The minimum direct gaps of crystals that contain cadmium

For 15 crystals that contain cadmium I calculated the minimum direct gaps with AM05, running the calculations in Quantum ESPRESSO 7.5. The results are in the table that follows. Unlike the other columns, the mean atomic mass follows from the formula alone.

| crystal | mean atomic mass (u) | minimum direct gap (eV) |
|---|---|---|
| Cd2SeS (P-4m2) | 84.0 | 0.724 |
| MgCdS2 (P3m1) | 50.2 | 1.928 |
| In2CdTe4 (I-4) | 121.8 | 0.904 |
| ZnCdSi2O6 (R3) | 33.0 | 3.127 |
| MgCdSe2 (P-4m2) | 73.7 | 1.456 |
| ZnCd2Te3 (I-4m2) | 112.2 | 0.777 |
| ZnCdGe2O6 (R3) | 41.9 | 1.988 |
| CdTe (zinc blende) | 120.0 | 0.672 |
| In2CdSe4 (I-4) | 94.0 | 1.021 |
| MgBeCd2Te4 (P3m1) | 96.1 | 1.259 |
| MgCdTe2 (P-4m2) | 98.0 | 1.462 |
| ZnCdTe2 (R3m) | 108.2 | 0.745 |
| Ba2CdWO6 (Fm-3m) | 66.7 | 3.340 |
| CdSe (wurtzite) | 95.7 | 0.568 |
| CdZnS2 (P3m1) | 60.5 | 1.347 |

Of all the crystals here, Ba2CdWO6 has the largest minimum direct gap (3.340 eV), while CdSe has the smallest (0.568 eV). Crystals with a higher mean atomic mass mostly have a smaller minimum direct gap. Compare In2CdTe4 with CdSe. Although In2CdTe4 has the higher mean atomic mass, 121.8 u against 95.7 u, its minimum direct gap of 0.904 eV is larger than that of CdSe, 0.568 eV. If I take the 3 crystals that contain oxygen, their minimum direct gaps average 2.818 eV. For the rest of the table the average is 1.072 eV.